**Computed maximum shift of a host atom and defect formation energy in point defects in crystals that contain tellurium**

For 15 point defects in crystals that contain tellurium, the maximum shift of a host atom and defect formation energy were calculated with r2SCAN+D3(BJ) in the unnamed code, and the results are collected in the table.

```
crystal      crystal structure                                              defect  max. shift of a host atom (Å)  defect formation energy (eV)
W2Mo2TeS7                 P3m1    Mo-on-W antisite (next to 6 S), cell of 36 atoms                          0.007                         −0.23
Hf2TeSe2S                   Pm    S-on-Se antisite (site 2 of 2), cell of 24 atoms                          0.024                         −0.50
Mo4Te3Se4S                P3m1                  Se-on-S antisite, cell of 48 atoms                          0.040                          0.33
TiMoTe2Se2                P3m1  Se-on-Te antisite (next to 3 Mo), cell of 24 atoms                          0.044                         −0.57
BiSb3Te5Se                 R3m   Se-on-Te antisite (site 4 of 5), cell of 30 atoms                          0.067                         −0.12
HfTaTeSe3                   Pm   Te-on-Se antisite (site 4 of 6), cell of 24 atoms                          0.071                          0.92
Zr3Te2                  I4/mmm                        Te vacancy, cell of 24 atoms                          0.076                          1.49
Ga3InTe2Se2               P3m1  Ga-on-Te antisite (next to 3 Ga), cell of 32 atoms                          0.078                          2.28
Zr3TiTe7Se                P3m1   Se-on-Te antisite (site 7 of 7), cell of 36 atoms                          0.118                         −0.45
PtTe2                CdI2 type                    O interstitial, cell of 28 atoms                          0.319                         −0.08
Hf4TaTe4S6               P-3m1                    S interstitial, cell of 46 atoms                          0.360                          2.87
TeSe                        P2                   Cu interstitial, cell of 25 atoms                          0.396                          0.73
Bi2Sb4Te9                   Cm          Te vacancy (site 1 of 9), cell of 29 atoms                          0.445                          1.57
Cu2TeSe                   Pmm2                        Se vacancy, cell of 31 atoms                          0.683                          1.03
Sb8Te3                    R-3m                    N interstitial, cell of 34 atoms                          0.719                          2.42
```

There is a tendency for a higher defect formation energy to go with a larger maximum shift of a host atom. The trend does not hold everywhere. Compared with the Se-on-Te antisite in Zr3TiTe7Se, the Se-on-S antisite in Mo4Te3Se4S has a higher defect formation energy (0.33 eV against −0.45 eV), but its maximum shift of a host atom is smaller (0.040 Å against 0.118 Å). Each defect is neutral, and its energy is given for exchange of atoms with the pure elements.